Calculated values of change in volume per atom and substitution energy for 9 oxygen-doped crystals are collected in the table. All calculations used SevenNet-l3i5 and were run in SevenNet 0.13.0.

```
crystal     crystal structure                     defect  change in volume (%)  substitution energy (eV)
K2NaCl3                 P-3m1  O-doped, cell of 24 atoms                 -1.82                      2.88
Y3Sc2Al2N7                R3m  O-doped, cell of 42 atoms                  0.73                     -2.88
AlGa5N6                    Cm  O-doped, cell of 36 atoms                  0.63                     -1.30
Ti3Nb2N5                 C2/m  O-doped, cell of 30 atoms                  0.46                     -1.21
ZrHfTiN3                 Imm2  O-doped, cell of 30 atoms                  0.19                     -1.35
Ti8N5                   P-4m2  O-doped, cell of 26 atoms                 -0.03                     -0.94
Zr3InN2              P6_3/mmc  O-doped, cell of 36 atoms                  0.07                     -1.38
Nb2PC                P6_3/mmc  O-doped, cell of 32 atoms                  0.16                     -1.37
Na2BrN                  P-6m2  O-doped, cell of 32 atoms                  4.14                     -1.79
```

Crystals with a larger change in volume per atom tend to have a lower substitution energy. O-doped AlGa5N6 is an exception: its change in volume per atom is larger than that of O-doped Zr3InN2 (0.63 % against 0.07 %), yet its substitution energy is higher (-1.30 eV against -1.38 eV). A further exception is O-doped Ti3Nb2N5, which has a larger change in volume per atom than O-doped Nb2PC (0.46 % against 0.16 %) but a higher substitution energy (-1.21 eV against -1.37 eV). Among these crystals, the change in volume per atom is largest for O-doped Na2BrN (4.14 %) and smallest for O-doped K2NaCl3 (-1.82 %).

Each defect is neutral, and its energy counts atoms as exchanged with the pure elements.